### Calculated effective electron mass and effective hole mass of sheets that contain sulfur

6 sheets that contain sulfur are listed below with their effective electron mass and effective hole mass. All values were calculated with LDA in Quantum ESPRESSO. The crystal structures were relaxed beforehand with PBEsol.

```
crystal,electron mass (mₑ),hole mass (mₑ)
B6SeC3S2,0.476,0.387
B6Se2C3S,0.474,0.334
B2CS,0.461,0.412
ZrHfS4,0.400,0.238
HfSeS,0.296,0.167
InS,0.228,3.525
```

No trend links the effective electron mass to the effective hole mass among the listed crystals. Averaged over the 3 crystals that contain selenium, the effective hole mass is 0.296 mₑ. Averaged over the others, it is 1.392 mₑ. InS has the largest effective hole mass in the table (3.525 mₑ), and HfSeS has the smallest effective hole mass (0.167 mₑ).